Crystals that contain silver: elastic constant C44 and longitudinal speed of sound

For 8 crystals that contain silver, elastic constant C44 and longitudinal speed of sound as calculated with PET-OMAD-S using UPET.

```
crystal                C44 (GPa)  longitudinal speed of sound (km/s)
InAg6Au (P4/mmm)            45.3                               3.704
In2Ag3Au3 (P-6m2)           29.2                               3.284
MgAgSb (half-Heusler)       29.3                               3.632
Ag3Bi (Cu3Au type)          25.2                               3.165
CuAgSn (I4/mmm)              0.7                               3.336
InAg9AuSn (P4mm)            37.6                               3.602
AgSe3 (Im-3m)                9.7                               3.718
GaAgTeSe (P3m1)             12.2                               3.404
```

No clear link between longitudinal speed of sound and elastic constant C44 appears here. The longitudinal speed of sound of InAg6Au (3.704 km/s) is close to that of AgSe3 (3.718 km/s), while their elastic constant C44 differs clearly, 45.3 GPa against 9.7 GPa. Averaged over the 3 crystals that contain indium, elastic constant C44 is 37.4 GPa. The remaining crystals average 15.4 GPa.